### Computed mean nearest-neighbour distance and density for a set of crystals of space group R-3

Listed below are mean nearest-neighbour distance and density for 10 crystals of space group R-3. None of the values is measured, since all come from MACE-MPA-0+D3(BJ) calculations in MACE 0.3.16.

```
crystal    mean nearest-neighbour distance (Å)  density (g/cm³)
Al2O3                                    1.851              3.8
MgGeO3                                   1.908              4.9
LiTaO3                                   1.952              7.0
La2MnZnO6                                2.034              6.8
In6WO12                                  2.041              7.4
ZnSnO3                                   2.049              6.6
MgSnO3                                   2.051              5.5
La2CrFeO6                                2.085              6.6
AsCl3                                    2.224              2.3
SbI3                                     3.006              5.3
```

Knowing the density of a crystal in this table says little about its mean nearest-neighbour distance. Of the crystals listed, SbI3 has the largest mean nearest-neighbour distance, at 3.006 Å. The smallest mean nearest-neighbour distance belongs to Al2O3, at 1.851 Å.